### Calculated density of states near the Fermi level, formation energy, mean nearest-neighbour distance and density for crystals of three elements

Values of density of states near the Fermi level, formation energy, mean nearest-neighbour distance and density for 8 crystals of three elements follow. They were calculated with rSCAN in VASP 6.6.1.

| crystal | DOS within 0.2 eV of the Fermi level (states/eV per atom) | formation energy (eV/atom) | mean nearest-neighbour distance (Å) | density (g/cm³) |
|---|---|---|---|---|
| TiWN2 (P-6m2) | 0.17 | -1.1960 | 2.150 | 10.88 |
| SrSi2Ge2 (P-3m1) | 0.22 | -0.1196 | 2.606 | 4.18 |
| In3Ag2Sn (C2/m) | 0.40 | 0.0815 | 3.020 | 8.25 |
| Hf3AlC (Pm-3m) | 0.47 | -0.5920 | 2.402 | 10.92 |
| LiLaAg2 (P4/mmm) | 0.64 | -0.1030 | 3.125 | 6.43 |
| TaNbRu2 (P4/mmm) | 0.81 | -0.3208 | 2.709 | 12.47 |
| Ta6AlSb (Pm-3) | 1.10 | -0.1452 | 2.671 | 14.29 |
| VRuSi (half-Heusler) | 1.51 | -0.2965 | 2.461 | 6.51 |

In most cases a crystal with a larger mean nearest-neighbour distance also has a higher formation energy. TaNbRu2 is an exception: its mean nearest-neighbour distance is larger than that of SrSi2Ge2 (2.709 Å against 2.606 Å), yet its formation energy is lower (-0.3208 eV/atom against -0.1196 eV/atom). Of all entries, In3Ag2Sn has the highest formation energy and TiWN2 the lowest formation energy, at 0.0815 eV/atom and -1.1960 eV/atom.